Listed below are 6 crystals that contain iridium with their net spin moment per atom, Young's modulus and Poisson's ratio, all calculated with PBEsol in VASP 6.6.1.

| crystal | structure | net moment per atom (μB) | Young's modulus (GPa) | Poisson's ratio |
|---|---|---|---|---|
| MnCoIrSi | F-43m | 1.250 | 236 | 0.3454 |
| MnIrSb | half-Heusler | 1.005 | 123 | 0.3704 |
| NiIr3 | Cu3Au type | 0.363 | 437 | 0.2852 |
| Ga2CoIr | P4/mmm | 0.079 | 169 | 0.3699 |
| Ga4Co3Ir | Im-3m | 0.062 | 180 | 0.3566 |
| Ga4CoIr3 | Im-3m | 0.054 | 156 | 0.3861 |

Young's modulus and Poisson's ratio tend to move in opposite directions here: where the Young's modulus is higher, the Poisson's ratio is usually lower. For Ga4CoIr3 (Young's modulus 156 GPa, Poisson's ratio 0.3861) and MnIrSb (Young's modulus 123 GPa, Poisson's ratio 0.3704), the tendency fails: the higher Young's modulus belongs to Ga4CoIr3, yet its Poisson's ratio is higher. Averaged over the 3 crystals that contain gallium, the Poisson's ratio is 0.3709. For the rest, it is 0.3337.